**Computed Young's modulus and Debye temperature for crystals that contain tungsten**

Using PET-MAD-S 1.6 in UPET 0.3.1, we computed the Young's modulus and Debye temperature of 13 crystals that contain tungsten. The table summarizes what came out.

| crystal | structure | Young's modulus (GPa) | elastic Debye temperature (K) |
|---|---|---|---|
| HfWN2 | Ama2 | 527.3 | 571 |
| HfWSiGeO8 | P-1 | 381.7 | 663 |
| WGeO4 | Cmmm | 361.8 | 618 |
| WMoSi2Ge2 | Amm2 | 359.8 | 547 |
| WC | rock salt | 334.1 | 433 |
| Ta2W2Si5Ge3 | Pm | 332.9 | 497 |
| WMoP3N | Cm | 284.6 | 533 |
| Ta2NbW5 | I4/mmm | 219.2 | 288 |
| Cu2WSnO6 | R-3 | 215.4 | 480 |
| TaNb3W4 | Cmmm | 184.4 | 284 |
| BaW2O6 | C2/m | 110.8 | 322 |
| HfWSe4 | Pc | 96.5 | 246 |
| Nb3W | Fm-3m | 80.9 | 211 |

Sorting by Debye temperature and by Young's modulus gives broadly similar orders, since crystals with a higher Debye temperature tend to have a higher Young's modulus. A counterexample: WMoP3N (Debye temperature 533 K, Young's modulus 284.6 GPa) and WC (Debye temperature 433 K, Young's modulus 334.1 GPa). The Debye temperature of WMoP3N is higher, yet its Young's modulus is lower. The mean Young's modulus is 161.5 GPa among the 3 crystals that contain niobium and 300.5 GPa among those that do not. Of the crystals listed, HfWN2 has the highest Young's modulus (527.3 GPa) and Nb3W has the lowest Young's modulus (80.9 GPa).